For 15 single layers, the table gives ionisation energy and mean nearest-neighbour distance. The values come from r2SCAN calculations that I run in the unnamed plane-wave code.

```
crystal      ionisation energy (eV)  mean nearest-neighbour distance (Å)
ZrSe3                           5.7                               2.5410
Ta2NiO5                         6.0                               1.9136
Bi2Sb2Te3S3                     5.5                               2.8077
GaS                             6.5                               2.3326
Zr2TiSe6                        5.8                               2.6084
GaAlN2                          5.5                               1.8028
GaAl3N4                         5.5                               1.7978
PbS                             4.6                               2.6592
ZrSeS                           6.2                               2.6117
Ti3SeS5                         5.8                               2.4254
V2O5                            9.2                               1.6832
Zr4TeSe3S4                      5.9                               2.6250
ScInSe3                         6.6                               2.6630
Ga3AlN4                         5.5                               1.8138
MgZnCl4                         8.3                               2.4743
```

V2O5 has the highest ionisation energy in the table, 9.2 eV, and PbS the lowest, 4.6 eV. Here the mean nearest-neighbour distance and the ionisation energy seem unrelated, at least in any way the table makes clear. Nearly the same ionisation energy, 6.0 eV for Ta2NiO5 and 5.9 eV for Zr4TeSe3S4, comes here with clearly different values of mean nearest-neighbour distance: 1.9136 Å and 2.6250 Å.